**Calculated elastic constant C33, elastic constant C12 and density of crystals of space group P3m1**

This table holds calculated elastic constant C33, elastic constant C12 and density for 17 crystals of space group P3m1. The method is PET-MAD-S 1.6, and the program is UPET. These calculations do not show whether all of these crystals can be made. Some exist only on paper.

```
crystal     C33 (GPa)  C12 (GPa)  density (g/cm³)
Pb2SbBr         36.37         19            6.620
CaZnCdSb2       69.08         29            5.606
GeSn2Pb         80.16         30            6.379
MgCdTeSe        70.64         32            4.587
BaSrCdAs2       57.59         34            5.281
InBSbAs        178.27         35            5.826
Si4GePb        139.86         38            4.578
Mg6TeSe2S3      75.34         39            2.859
In2BAs2N       196.31         46            5.937
GaInP2         158.82         50            4.459
Ti3Al2RuN2     304.87         55            5.210
Ti2Ta          192.94         80            8.806
InCuPdBi       125.53         82           10.023
YGa2InN4       269.78         93            5.885
Si6SnC9        293.92        108            3.857
CdPdPtSb       173.01        110           10.931
TiTaNbC3       396.60        114            9.120
```

Of all entries, TiTaNbC3 has the highest elastic constant C12 (114 GPa) and Pb2SbBr the lowest (19 GPa). A higher elastic constant C33 tends to go with a higher elastic constant C12. Against this tendency, the elastic constant C33 of Ti3Al2RuN2 exceeds that of CdPdPtSb (304.87 GPa against 173.01 GPa), while its elastic constant C12 is lower: 55 GPa against 110 GPa. For the 3 crystals that contain lead, the mean elastic constant C12 comes to 29 GPa. The remaining crystals give 65 GPa.